We run VASP with PBEsol on 8 crystals of the CsCl type that contain zinc and report their calculated Young's modulus, formation energy and lattice parameter a in the table.

```
crystal  Young's modulus (GPa)  formation energy (eV/atom)  a (Å)
MnZn                     124.7                        0.10   2.94
ZnCo                     185.1                        0.02   2.83
ZnIr                     235.4                       -0.10   3.00
HfZn                     137.7                       -0.22   3.25
ZrZn                     130.8                       -0.30   3.30
GdZn                      73.3                       -0.35   3.54
ZnRh                     219.4                       -0.36   2.98
ScZn                     119.7                       -0.38   3.30
```

The formation energy ranges from -0.38 eV/atom for ScZn to 0.10 eV/atom for MnZn. Crystals with a larger lattice parameter a mostly have a lower formation energy. One exception involves HfZn and ZnRh. The lattice parameter a of HfZn is larger (3.25 Å against 2.98 Å), but its formation energy is higher (-0.22 eV/atom against -0.36 eV/atom). The series ZnCo 0.02 eV/atom, ZnRh -0.36 eV/atom, ZnIr -0.10 eV/atom shows no steady trend in the formation energy down the group. Despite a similar lattice parameter a, 3.00 Å for ZnIr and 2.98 Å for ZnRh, the two differ clearly in the formation energy: -0.10 eV/atom against -0.36 eV/atom.